For 15 films with (100) faces, I computed the mean nearest-neighbour distance and surface energy with MACE 0.3.16 at the MACE-MPA-0 level, and the results are collected in the following table.

| crystal | crystal structure | film | mean nearest-neighbour distance (Å) | surface energy (J/m²) |
|---|---|---|---|---|
| AgSi4(100) | Fmmm | 4.9 Å | 2.4333 | 0.32 |
| PaSb2(100) | P4/nmm | 8.6 Å | 3.0507 | 0.95 |
| CoNiPdSi6(100) | Imm2 | 5.7 Å | 2.3331 | 1.22 |
| Sc3Al2N5(100) | C2/m | 13.3 Å | 2.0292 | 2.67 |
| CoPtSi2(100) | Pmn2_1 | 8.6 Å | 2.2979 | 1.87 |
| HfTiO4(100) | P-42_1m | 9.4 Å | 1.9020 | 0.79 |
| LuNi2B2C(100) | I4/mmm | 5.2 Å | 1.8319 | 2.08 |
| V3B4(100) | Immm | 5.9 Å | 1.9190 | 3.68 |
| HfSnO4(100) | Cmmm | 10.3 Å | 2.0505 | 0.95 |
| AlCuRu2(100) | Pmn2_1 | 8.6 Å | 2.5706 | 1.67 |
| InCu3O2(100) | P2 | 4.6 Å | 1.9296 | 0.50 |
| Ni6Pt(100) | C2/m | 5.0 Å | 2.4414 | 2.48 |
| Al3InAs4(100) | I4/mmm | 8.1 Å | 2.5908 | 0.31 |
| ZrHfO4(100) | I-4m2 | 8.0 Å | 2.0159 | 0.84 |
| ZrTe(100) | Pnma | 3.7 Å | 2.8916 | 1.12 |

The surface energy is highest for V3B4(100) and lowest for Al3InAs4(100), with values of 3.68 J/m² and 0.31 J/m². I find no clear connection between the surface energy and the mean nearest-neighbour distance of these crystals. Of the crystals in the table, 4 contain oxygen. Their mean surface energy is 0.77 J/m², compared with 1.67 J/m² for the remaining ones.